This table covers 10 films that contain silver. For each crystal it gives the density of states near the Fermi level and work function. The values come from calculations with LDA in SIESTA 5.4.2. The structures used here come from an earlier relaxation with PBEsol.

| crystal | crystal structure | film | DOS within 0.2 eV of the Fermi level (states/eV per atom) | work function (eV) |
|---|---|---|---|---|
| Hf4CuAg(100) | C2/m | 5.7 Å | 2.302 | 3.469 |
| AgAuPt2(010) | C2/m | 4.2 Å | 1.216 | 5.193 |
| AgW4(110) | I4/mmm | 9.1 Å | 0.773 | 4.911 |
| Al3Ag(11-20) | P-6m2 | 10.1 Å | 0.440 | 4.106 |
| CaAg(100) | Cmcm | 4.0 Å | 0.414 | 2.445 |
| Al4Ag(100) | C2/m | 4.1 Å | 0.388 | 3.938 |
| Li2AgGe(110) | Heusler | 6.6 Å | 0.383 | 3.825 |
| Ag3Au11Pd4(110) | – | 8 Å, Pd at the surface | 0.347 | 5.142 |
| Al2CuAg(110) | Pmmm | 8.2 Å | 0.338 | 4.484 |
| AgAu5(110) | – | 8 Å, Au at the surface | 0.296 | 5.103 |

- No crystal in the table has a density of states near the Fermi level above that of Hf4CuAg(100), which is 2.302 states/eV per atom. No crystal has one below that of AgAu5(110), which is 0.296 states/eV per atom.
- In this table the work function and the density of states near the Fermi level show no clear relation.
- A similar work function does not mean a similar density of states near the Fermi level. AgAuPt2(010) and Ag3Au11Pd4(110) show this. Their work functions are 5.193 eV and 5.142 eV, their densities of states near the Fermi level 1.216 states/eV per atom and 0.347 states/eV per atom.